# Table of bulk modulus, mean nearest-neighbour distance and shear modulus for crystals of two elements

The table lists the bulk modulus, mean nearest-neighbour distance and shear modulus of 14 crystals of two elements, as calculated with WC in SIESTA.

```
crystal               bulk modulus (GPa)  mean nearest-neighbour distance (Å)  shear modulus (GPa)
Li2Ag (P6/mmm)                        40                                 2.63                 17.9
CuSn4 (Ccce)                          61                                 2.78                 18.7
Ga2Pt (antifluorite)                 118                                 2.58                 18.8
BaIn3 (Cu3Au type)                    33                                 3.49                 20.8
GeTe (NiAs type)                      56                                 3.01                 31.0
GeTe (R3m)                            55                                 2.86                 37.7
AlP (zinc blende)                     84                                 2.38                 45.5
MnZn3 (Cu3Au type)                   130                                 2.64                 72.4
SnO2 (rutile)                        178                                 2.09                 75.9
Pd3Ru (Cu3Au type)                   239                                 2.72                 97.4
VH2 (fluorite)                       195                                 1.81                100.6
TiC (rock salt)                      268                                 2.15                191.4
WSi2 (I4/mmm)                        225                                 2.60                196.4
VN (WC type)                         360                                 2.05                273.4
```

Among these crystals, the mean nearest-neighbour distance of BaIn3 is the largest, at 3.49 Å. That of VH2 is the smallest, at 1.81 Å. The bulk modulus broadly runs against the mean nearest-neighbour distance: where the mean nearest-neighbour distance is larger, the bulk modulus is mostly lower. The tendency does not hold for every pair. For Pd3Ru, the mean nearest-neighbour distance is larger than for AlP (2.72 Å and 2.38 Å), but the bulk modulus is higher (239 GPa and 84 GPa). Although the mean nearest-neighbour distance of SnO2 (2.09 Å) is close to that of VN (2.05 Å), their bulk modulus differs clearly: 178 GPa against 360 GPa.